## Table of crystals of space group P3m1 with maximum zone-centre phonon frequency without LO shift, elastic constant C12, elastic constant C44 and elastic constant C33

The maximum zone-centre phonon frequency without LO shift, elastic constant C12, elastic constant C44 and elastic constant C33 of 8 crystals of space group P3m1 are given below. Each value is a calculated result. The calculations used LDA in VASP 6.6.1.

| crystal | max. phonon at Γ, no LO shift (cm⁻¹) | C12 (GPa) | C44 (GPa) | C33 (GPa) |
|---|---|---|---|---|
| HfMoCN | 735.5 | 215 | 160.23 | 810 |
| GaAlN2 | 716.5 | 142 | 100.93 | 402 |
| Co2NiGe2 | 362.1 | 192 | 60.46 | 401 |
| Al2InP3 | 442.2 | 55 | 36.54 | 158 |
| Al2SbAs | 366.2 | 43 | 26.10 | 132 |
| MgZn2Se3 | 318.1 | 46 | 18.85 | 111 |
| MgZnSe2 | 300.8 | 47 | 15.86 | 105 |
| Mg3Te2Se | 308.5 | 32 | 10.91 | 68 |

HfMoCN has the highest maximum zone-centre phonon frequency without LO shift in the table, at 735.5 cm⁻¹. MgZnSe2 has the lowest, at 300.8 cm⁻¹. The maximum zone-centre phonon frequency without LO shift mostly grows with the elastic constant C44. A few crystals may break this pattern. Compare Co2NiGe2 with Al2InP3. The elastic constant C44 is higher for Co2NiGe2, at 60.46 GPa against 36.54 GPa. The maximum zone-centre phonon frequency without LO shift of Co2NiGe2, 362.1 cm⁻¹, is nevertheless lower than that of Al2InP3, 442.2 cm⁻¹. Among the crystals here, 3 contain selenium. For these, the maximum zone-centre phonon frequency without LO shift averages 309.1 cm⁻¹. For all others it averages 524.5 cm⁻¹.